A comparison of elastic constant C11 and mean nearest-neighbour distance among crystals of space group P-3m1 that contain sulfur

This section collects the elastic constant C11 and mean nearest-neighbour distance of 7 crystals of space group P-3m1 that contain sulfur. Every value was obtained from rev-vdW-DF2 calculations carried out in VASP.

```
crystal,C11 (GPa),mean nearest-neighbour distance (Å)
Sr2MgS3,95,2.8383
Zr2Se3S,116,2.6435
ZrSeS,117,2.6084
Zr2SeS3,128,2.5882
HfSeS,128,2.5860
Zr2TiVS8,137,2.4849
ReSeS,117,2.4445
```

On the whole, the elastic constant C11 runs against the mean nearest-neighbour distance, with crystals of larger mean nearest-neighbour distance mostly showing a lower elastic constant C11. A counterexample is provided by Zr2SeS3, whose mean nearest-neighbour distance of 2.5882 Å is larger than the 2.4445 Å of ReSeS, while its elastic constant C11 of 128 GPa is higher than that of ReSeS, which is 117 GPa. The 4 crystals that contain zirconium have a mean elastic constant C11 of 124 GPa, while the mean for the remaining crystals is 113 GPa.